**Volume per atom and density of crystals of space group P-3m1**

We calculate the volume per atom and density of 9 crystals of space group P-3m1. We use r2SCAN and run the calculations in GPAW 26.7.0. The table below shows the results. We list the mean atomic mass for comparison. It comes from the formula, not from the calculations.

```
crystal      volume per atom (Å³)  density (g/cm³)  mean atomic mass (u)
HfTaMoC3                     11.3           12.075                 81.90
Ni2Pd7Sn2Sb                  15.5           10.874                101.79
In6Au2Sn                     25.6            8.646                133.51
CaCd2Sb2                     28.8            5.854                101.68
Li2PtC2                      13.5            5.751                 46.60
As2O3                        11.6            5.666                 39.57
Ti2CrN3                       9.3            5.618                 31.63
Ba2NbSbSe6                   30.4            5.256                 96.32
CaMg2As2                     23.4            3.392                 47.71
```

At the top of the volume per atom scale stands Ba2NbSbSe6, with 30.4 Å³. At the bottom stands Ti2CrN3, with 9.3 Å³. As a rule, a higher mean atomic mass comes with a larger volume per atom. The rule is a tendency, not a law.

An exception is HfTaMoC3 against Li2PtC2. Its mean atomic mass is higher (81.90 u against 46.60 u), yet its volume per atom is smaller (11.3 Å³ against 13.5 Å³). Group the crystals. Those that contain antimony (3 of them) average 24.9 Å³ in volume per atom. The remaining ones average 15.8 Å³. A similar mean atomic mass does not mean a similar volume per atom. Ni2Pd7Sn2Sb has 101.79 u and CaCd2Sb2 has 101.68 u, but the volume per atom is 15.5 Å³ for Ni2Pd7Sn2Sb and 28.8 Å³ for CaCd2Sb2.